# Mean nearest-neighbour distance, ionisation energy, electron affinity and band gap of sheets that contain sulfur

Calculations with LDA in CP2K 2026.2 give the mean nearest-neighbour distance, ionisation energy, electron affinity and band gap shown here. The set holds 12 sheets that contain sulfur.

| crystal | form | mean nearest-neighbour distance (Å) | ionisation energy (eV) | electron affinity (eV) | band gap (eV) |
|---|---|---|---|---|---|
| GaS | 3 layers | 2.3133 | 5.759 | 4.035 | 1.72 |
| GaIn2S3 | single layer | 2.3711 | 6.478 | 4.376 | 2.10 |
| Bi2Se2S | 2 layers | 2.8524 | 5.694 | 5.233 | 0.46 |
| Ge6Te5S | single layer | 2.6011 | 4.317 | 3.573 | 0.74 |
| GaSBr | single layer | 2.4294 | 6.480 | 5.133 | 1.35 |
| GePbS2 | single layer | 2.4664 | 4.560 | 3.260 | 1.30 |
| LaBiS2O | 2 layers | 2.5004 | 5.393 | 4.802 | 0.59 |
| SnS2 | parallel, S over Sn | 2.5513 | 6.848 | 5.665 | 1.18 |
| Sb4Se3S3 | 2 layers | 2.5777 | 5.161 | 4.348 | 0.81 |
| Bi4Se5S | 2 layers | 2.8623 | 5.688 | 5.245 | 0.44 |
| ZrS3 | 2 layers | 2.3215 | 5.957 | 5.039 | 0.92 |
| Bi2Sb2Se3S3 | single layer | 2.7456 | 5.757 | 5.234 | 0.52 |

At the top of the range is Bi4Se5S, with the largest mean nearest-neighbour distance: 2.8623 Å. At the bottom is GaS, with 2.3133 Å. In most cases, the band gap is smaller when the mean nearest-neighbour distance is larger. This is a tendency, not a law.

GaSBr goes against this. Its mean nearest-neighbour distance is larger than that of ZrS3, 2.4294 Å against 2.3215 Å. Yet its band gap is larger: 1.35 eV against 0.92 eV. Look also at Sb4Se3S3 and LaBiS2O. With 2.5777 Å, Sb4Se3S3 has the larger mean nearest-neighbour distance of the two, while LaBiS2O has 2.5004 Å. In band gap, though, Sb4Se3S3 comes out larger, with 0.81 eV against 0.59 eV for LaBiS2O. Compare GaS with ZrS3. Their mean nearest-neighbour distance values, 2.3133 Å and 2.3215 Å, nearly match. Their band gap values, 1.72 eV and 0.92 eV, clearly do not.